Lattice parameter a, density and band gap of crystals of space group I-42m that contain sulfur

What we had here were 10 crystals of space group I-42m that contain sulfur, and for each of them we calculated the lattice parameter a, density and band gap with r2SCAN, using the unnamed plane-wave code.

| crystal | a (Å) | density (g/cm³) | band gap (eV) |
|---|---|---|---|
| ZrHf2SnS8 | 6.1886 | 5.47 | 1.3 |
| BaLi2GeS4 | 6.6663 | 3.23 | 2.6 |
| SrCu2SiS4 | 6.2078 | 3.90 | 1.7 |
| GaTlCu2S4 | 5.5035 | 5.40 | 0.0 |
| MgCd2HgS4 | 5.8260 | 4.84 | 1.6 |
| Au3PS4 | 5.5761 | 7.40 | 0.0 |
| HfZnAu2S4 | 5.6445 | 7.12 | 1.3 |
| Zr2HfTiS8 | 6.1773 | 4.50 | 1.0 |
| CdCu2SnS4 | 5.5824 | 4.76 | 0.3 |
| Cu2PS4 | 5.4777 | 3.50 | 0.0 |

For lattice parameter a, the range ran from 5.4777 Å for Cu2PS4 up to 6.6663 Å for BaLi2GeS4. Crystals whose lattice parameter a was larger usually had a band gap that was larger as well, with some exceptions. Take ZrHf2SnS8 and MgCd2HgS4. ZrHf2SnS8 had a larger lattice parameter a (6.1886 Å vs. 5.8260 Å) but a smaller band gap (1.3 eV vs. 1.6 eV), which went against the trend.